The table lists the elastic constant C33 and minimum optical phonon frequency of 11 crystals that contain palladium, calculated with MACE-MPA-0 in MACE. Unlike the other columns, the mean atomic mass comes from the formula alone and was not calculated.

\begin{tabular}{lrrrr}
\hline
crystal & structure & C33 (GPa) & mean atomic mass (u) & min. optical phonon at Γ (cm⁻¹) \\
\hline
TiPdRuSi6 & P3m1 & 232.7 & 47 & 48 \\
CoPdIr2Si8 & R-3m & 247.8 & 65 & 42 \\
CoNi2Pd & R3m & 356.0 & 71 & 89 \\
Co3Pd & R-3m & 366.1 & 71 & 89 \\
Co3Pd2 & R-3m & 365.1 & 78 & 69 \\
Ni2Pd2Rh3 & R3m & 368.7 & 91 & 55 \\
Cu3AgPd2Sn2 & R3m & 164.9 & 94 & 49 \\
Pd4PtGe & P-6m2 & 286.7 & 116 & -36 \\
Cd2Ag4AuPd & R-3m & 163.2 & 120 & 49 \\
MnPdPt2 & P4mm & 242.7 & 138 & 49 \\
FePdIr6 & P4/mmm & 494.1 & 164 & 93 \\
\hline
\end{tabular}

The highest minimum optical phonon frequency belongs to FePdIr6, at 93 cm⁻¹. The lowest minimum optical phonon frequency belongs to Pd4PtGe, at −36 cm⁻¹. On the whole, the elastic constant C33 and the minimum optical phonon frequency rise together: where the elastic constant C33 is higher, the minimum optical phonon frequency is mostly higher too. Compare Pd4PtGe with Cu3AgPd2Sn2: the elastic constant C33 is higher for Pd4PtGe (286.7 GPa) than for Cu3AgPd2Sn2 (164.9 GPa), while the minimum optical phonon frequency of Pd4PtGe (−36 cm⁻¹) is lower than that of Cu3AgPd2Sn2 (49 cm⁻¹). This is an exception to the tendency. The comparison of CoPdIr2Si8 with Cd2Ag4AuPd shows the same kind of departure. Although CoPdIr2Si8 has a higher elastic constant C33 than Cd2Ag4AuPd (247.8 GPa versus 163.2 GPa), its minimum optical phonon frequency is lower, 42 cm⁻¹ as opposed to 49 cm⁻¹. In the table of phonon frequencies, a negative value marks an imaginary frequency. Such a frequency shows that the structure is not stable in this form.